The table below lists the substitution energy and distance to the site's neighbours of 19 point defects in crystals that contain zinc. All values were calculated with PBEsol in Quantum ESPRESSO.

| crystal | crystal structure | defect | substitution energy (eV) | mean distance to neighbours (Å) |
|---|---|---|---|---|
| Zn3Cd3TeS5 | P3m1 | Al-doped, cell of 36 atoms | 0.54 | 2.33 |
| ZnO | zinc blende | Cu-doped, cell of 32 atoms | 2.71 | 1.98 |
| ZnCd2Te3 | P3m1 | Li-doped, cell of 24 atoms | -0.23 | 2.70 |
| MgZn2 | cubic Laves | Hf-doped, cell of 24 atoms | -0.30 | 3.00 |
| Zn3SeS2 | P3m1 | Cd-doped, cell of 36 atoms | 0.55 | 2.54 |
| Zn2SiO4 | I-42d | In-doped, cell of 28 atoms | 6.85 | 2.03 |
| Zn2Cd4Se5S | P3m1 | Au-doped, cell of 36 atoms | 2.10 | 2.57 |
| SrZn2P2 | P-3m1 | Ge-doped, cell of 30 atoms | 1.59 | 2.49 |
| Zn2Cd4Se3S3 | P3m1 | P-doped, cell of 36 atoms | 2.27 | 2.47 |
| ZnCdO2 | P3m1 | Ag-doped, cell of 32 atoms | 2.70 | 2.17 |
| ZrZnNi4 | F-43m | Nb-doped, cell of 24 atoms | 1.20 | 2.76 |
| Mn3Zn2O8 | P6_3mc | Cu-doped, cell of 26 atoms | 2.00 | 2.06 |
| ScZnGaO4 | R3m | N-doped, cell of 28 atoms | 5.44 | 2.11 |
| MgZn2O3 | P3m1 | La-doped, cell of 36 atoms | 0.24 | 2.29 |
| Zn6Se5S | Cm | N-doped, cell of 24 atoms | 2.52 | 1.95 |
| Mg5ZnO6 | C2/m | F-doped, cell of 24 atoms | 1.65 | 2.24 |
| Zn6SeS5 | P3m1 | As-doped, cell of 48 atoms | 2.51 | 2.39 |
| ZnSe | wurtzite | Cl-doped, cell of 36 atoms | 1.14 | 2.55 |
| ZrZn2 | cubic Laves | Nb-doped, cell of 24 atoms | 0.51 | 3.01 |

Crystals with a higher substitution energy tend to have a smaller distance to the site's neighbours. The tendency does not hold for Au-doped Zn2Cd4Se5S and La-doped MgZn2O3. Although the substitution energy is higher for Au-doped Zn2Cd4Se5S, at 2.10 eV compared with 0.24 eV, its distance to the site's neighbours of 2.57 Å is larger than the 2.29 Å of La-doped MgZn2O3. The distance to the site's neighbours is largest for Nb-doped ZrZn2 (3.01 Å). It is smallest for N-doped Zn6Se5S (1.95 Å). Similar substitution energies need not mean similar distances to the site's neighbours. For N-doped Zn6Se5S and As-doped Zn6SeS5 the substitution energy is 2.52 eV and 2.51 eV, while the distance to the site's neighbours is 1.95 Å and 2.39 Å. Of the crystals in the table, 7 contain oxygen. Their distance to the site's neighbours averages 2.13 Å, against 2.56 Å for the others.

The defects are taken as neutral. Any atom added or removed is exchanged with its pure element.